**Computed band gap and effective electron mass of crystals that contain oxygen**

We calculate the band gap and effective electron mass of 7 crystals that contain oxygen with v2-sregTM in VASP 6.6.1 and collect the values in the table below. We take the crystal structures from an earlier relaxation with HSE06. We obtain the mean atomic mass from the formula, not from the calculations.

| crystal | structure | mean atomic mass (u) | band gap (eV) | electron mass (mₑ) |
|---|---|---|---|---|
| CaPb2O5 | C2/c | 66.8 | 0.639 | 0.226 |
| CaSn2O5 | C2/c | 44.7 | 1.907 | 0.302 |
| Zr2TiSnO8 | C222 | 39.8 | 3.472 | 3.274 |
| ZrSiGeSnO8 | I-4m2 | 36.6 | 3.368 | 0.418 |
| TiSiO4 | F-43m | 23.3 | 4.383 | 3.489 |
| CaSi2O5 | C2/c | 22.0 | 5.196 | 0.457 |
| SiO2 | C222_1 | 20.0 | 5.580 | 0.573 |

Of all entries, SiO2 reaches the largest band gap (5.580 eV), while CaPb2O5 stays at the smallest (0.639 eV). The band gap and the mean atomic mass largely move in opposite directions. Zr2TiSnO8 breaks the pattern relative to ZrSiGeSnO8. Its band gap is larger (3.472 eV against 3.368 eV), and still its mean atomic mass is higher (39.8 u against 36.6 u). Crystals that contain silicon (4 of them) reach a mean band gap of 4.632 eV, against 2.006 eV for the rest.